The following table collects band gaps for 6 crystals that contain oxygen. These are calculated values, obtained with SCAN using VASP. These calculations start from structures that had been relaxed with rVV10, not with the method used for the values themselves. We should keep in mind that the mean atomic mass is taken from the formula. It is not a calculated result.

| crystal | structure | mean atomic mass (u) | band gap (eV) |
|---|---|---|---|
| SnO | Cmce | 67.35 | 1.625 |
| GeO | Cmce | 44.31 | 2.112 |
| HfPtPbO4 | I4mm | 92.11 | 0.950 |
| HfPdPbO4 | I4mm | 79.44 | 0.346 |
| SnO | Pmn2_1 | 67.35 | 1.711 |
| HfNiPbO4 | I4mm | 72.63 | 0.535 |

Of all the crystals listed, GeO has the largest band gap, at 2.112 eV. The smallest band gap belongs to HfPdPbO4, at 0.346 eV. Crystals with a larger band gap tend to have a lower mean atomic mass.

The tendency is not without exceptions. Compare HfPtPbO4 with HfPdPbO4: the band gap of HfPtPbO4, 0.950 eV, is larger than the 0.346 eV of HfPdPbO4, and yet the mean atomic mass of HfPtPbO4, 92.11 u, is higher than that of HfPdPbO4, 79.44 u. If we replace one element by the one below it in the periodic table, as in HfNiPbO4 0.535 eV, HfPdPbO4 0.346 eV, HfPtPbO4 0.950 eV, the band gap does not change in one direction only.